## Density of states near the Fermi level and work function across films with (001) faces that contain copper

The numbers below are calculated, not measured: density of states near the Fermi level and work function for 11 films with (001) faces that contain copper, obtained with PBEsol in GPAW 26.7.0.

| crystal | crystal structure | film | DOS within 0.2 eV of the Fermi level (states/eV per atom) | work function (eV) |
|---|---|---|---|---|
| Co2Ni2Cu(001) | Immm | 12.4 Å | 1.118 | 4.6 |
| CoNi2CuRu(001) | – | 12 Å, Ru at the surface | 1.276 | 5.1 |
| Mg2TiAl3Cu2(001) | – | 14 Å, Ti at the surface | 0.575 | 3.0 |
| InCu2Ag(001) | – | 9 Å, In at the surface | 0.338 | 4.3 |
| CuS2(001) | Pa-3 | 11.4 Å | 0.447 | 5.2 |
| Ni2Cu3(001) | C2/m | 5.3 Å | 1.072 | 4.8 |
| Al2Cu(001) | P2/m | 6.6 Å | 0.501 | 4.3 |
| CuAg(001) | P4/nmm | 7.2 Å | 0.309 | 4.4 |
| Mg2Al3Cu2Ge(001) | – | 14 Å, Ge at the surface | 0.305 | 4.6 |
| NiCu4Au2(001) | – | 8 Å, Au at the surface | 0.404 | 5.1 |
| AlCo2Cu(001) | C2/c | 6.2 Å | 1.031 | 4.8 |

In this table I can't see any clear relation between work function and density of states near the Fermi level. Of all the entries, Mg2Al3Cu2Ge(001) has the lowest density of states near the Fermi level (0.305 states/eV per atom), while CoNi2CuRu(001) has the highest (1.276 states/eV per atom).